Calculated Debye temperature, Young's modulus and mean nearest-neighbour distance for crystals of four elements

The table lists the Debye temperature, Young's modulus and mean nearest-neighbour distance of 10 crystals of four elements, calculated with r2SCAN in the unnamed code.

```json
[
  {"crystal": "Ga2InCuO4 (P-6m2)", "elastic Debye temperature (K)": 483.2, "Young's modulus (GPa)": 192, "mean nearest-neighbour distance (Å)": 1.972},
  {"crystal": "Al6Ni3PtRu2 (P4/mmm)", "elastic Debye temperature (K)": 497.1, "Young's modulus (GPa)": 251, "mean nearest-neighbour distance (Å)": 2.527},
  {"crystal": "AlGaAsN (P222_1)", "elastic Debye temperature (K)": 467.3, "Young's modulus (GPa)": 154, "mean nearest-neighbour distance (Å)": 2.097},
  {"crystal": "Sr3Ti2RuO9 (P-3m1)", "elastic Debye temperature (K)": 636.6, "Young's modulus (GPa)": 273, "mean nearest-neighbour distance (Å)": 2.114},
  {"crystal": "Cd3TeSeS (P3m1)", "elastic Debye temperature (K)": 181.9, "Young's modulus (GPa)": 41, "mean nearest-neighbour distance (Å)": 2.648},
  {"crystal": "Al2In2Sb3As (Amm2)", "elastic Debye temperature (K)": 254.9, "Young's modulus (GPa)": 72, "mean nearest-neighbour distance (Å)": 2.636},
  {"crystal": "TiAlRuW (F-43m)", "elastic Debye temperature (K)": 334.0, "Young's modulus (GPa)": 165, "mean nearest-neighbour distance (Å)": 2.690},
  {"crystal": "Ta3Mo3C4N2 (P2)", "elastic Debye temperature (K)": 655.1, "Young's modulus (GPa)": 554, "mean nearest-neighbour distance (Å)": 2.201},
  {"crystal": "Zr2TiTaN4 (P4/mmm)", "elastic Debye temperature (K)": 646.9, "Young's modulus (GPa)": 418, "mean nearest-neighbour distance (Å)": 2.230},
  {"crystal": "TiAlIrRu (P4mm)", "elastic Debye temperature (K)": 454.7, "Young's modulus (GPa)": 306, "mean nearest-neighbour distance (Å)": 2.611}
]
```

- At 655.1 K, Ta3Mo3C4N2 showed the highest Debye temperature of the table. Cd3TeSeS showed the lowest Debye temperature, at 181.9 K.
- As a tendency, the Debye temperature was higher for crystals with a higher Young's modulus.
- One exception was TiAlIrRu: its Young's modulus was higher than that of Ga2InCuO4 (306 GPa against 192 GPa), yet its Debye temperature was lower (454.7 K against 483.2 K).